### Computed band gap and formation energy in crystals of space group P6_3mc

The table below lists the band gap and formation energy of 8 crystals of space group P6_3mc, all calculated with PBE+D3(BJ) in VASP. The band gaps given by PBE+D3(BJ) are usually somewhat smaller than the measured ones.

| crystal | band gap (eV) | formation energy (eV/atom) |
|---|---|---|
| SrGeO3 | 3.1 | -2.24 |
| GeSeS | 0.0 | -0.23 |
| MoN | 0.0 | -0.54 |
| NbS2 | 0.0 | -1.13 |
| GaInBiF | 0.0 | -0.54 |
| VSeS | 0.0 | -0.84 |
| SrPbO3 | 1.3 | -1.60 |
| SrSnO3 | 2.3 | -2.12 |

The highest formation energy in the table belongs to GeSeS (-0.23 eV/atom), and the lowest to SrGeO3 (-2.24 eV/atom). Crystals with a higher formation energy tend to have a smaller band gap. In the sequence SrGeO3 -2.24 eV/atom, SrSnO3 -2.12 eV/atom, SrPbO3 -1.60 eV/atom, where only one element changes down a group, each step brings an increase in formation energy. The 3 crystals that contain oxygen have a mean formation energy of -1.99 eV/atom, compared with -0.66 eV/atom for the rest.